### A table of transverse speed of sound, shear modulus and elastic constant C11 for crystals of space group Pm-3m

Take 8 crystals of space group Pm-3m. Their transverse speed of sound, shear modulus and elastic constant C11 were worked out with PET-OMAD-S in UPET 0.3.1, and that is what the table shows.

| crystal | transverse speed of sound (km/s) | shear modulus (GPa) | C11 (GPa) |
|---|---|---|---|
| Ti4CN3 | 5.798 | 182.03 | 587.32 |
| Lu3TlC | 2.365 | 65.30 | 189.60 |
| Y3AlC | 3.871 | 67.20 | 180.73 |
| Ti3InN | 2.703 | 46.26 | 205.76 |
| Si | 3.649 | 39.27 | 240.61 |
| InNi3N | 2.751 | 68.69 | 302.34 |
| Zr4C3N | 4.716 | 153.71 | 490.47 |
| Zr3HfCN3 | 4.071 | 146.37 | 518.41 |

If you run down the column, Ti4CN3 has the highest transverse speed of sound at 5.798 km/s, and Lu3TlC has the lowest at 2.365 km/s. There is a tendency here: where the shear modulus is higher, the transverse speed of sound is usually higher too. An exception is Lu3TlC: its shear modulus is higher than that of Si (65.30 GPa against 39.27 GPa), yet its transverse speed of sound is lower (2.365 km/s against 3.649 km/s).